How point defects in crystals that contain aluminium compare in substitution energy, distance to the site's neighbours, change in volume per atom and density of states near the Fermi level

For 11 point defects in crystals that contain aluminium, the substitution energy, distance to the site's neighbours, change in volume per atom and density of states near the Fermi level were calculated with r2SCAN in the unnamed plane-wave code, and the table gathers the results.

```
crystal,crystal structure,defect,substitution energy (eV),mean distance to neighbours (Å),change in volume (%),DOS within 0.4 eV of the Fermi level (states/eV per atom)
Ti2AlC,P6_3/mmc,"N-doped, cell of 32 atoms",-2.031,2.086,-0.723,0.370
AlRu,CsCl type,"Au-doped, cell of 32 atoms",2.970,2.615,1.208,0.761
AlNi,R-3m,"Fe-doped, +1.6% biaxial strain in the (0001) plane, cell of 32 atoms",0.773,2.650,0.355,0.465
Ti3Mn8Al,P3m1,"V-doped, cell of 36 atoms",0.564,2.754,-0.578,1.069
NbAl10Mo,R-3,"Si-doped, cell of 48 atoms",0.552,2.784,-0.452,0.208
Al3Ru2,I4/mmm,"Cd-doped, cell of 45 atoms",2.611,2.819,1.041,0.307
TiAl2,I4_1/amd,"Ta-doped, cell of 24 atoms",0.542,2.830,0.144,0.428
Mn3Al10,P6_3/mmc,"Ga-doped, cell of 26 atoms",0.287,2.836,0.046,0.389
TiAl,P4/mmm,"Pb-doped, cell of 32 atoms",1.008,2.926,1.586,0.775
Al,fcc,"Sb-doped, cell of 36 atoms",1.268,2.930,2.097,0.363
ScAl2,cubic Laves,"Zr-doped, cell of 24 atoms",-0.232,3.153,-0.384,0.469
```

In this table, density of states near the Fermi level and substitution energy show no clear relation. Of all the crystals listed, V-doped Ti3Mn8Al has the highest density of states near the Fermi level (1.069 states/eV per atom) and Si-doped NbAl10Mo the lowest density of states near the Fermi level (0.208 states/eV per atom). All defects here carry no charge. Their energies assume that atoms are exchanged with the pure elements.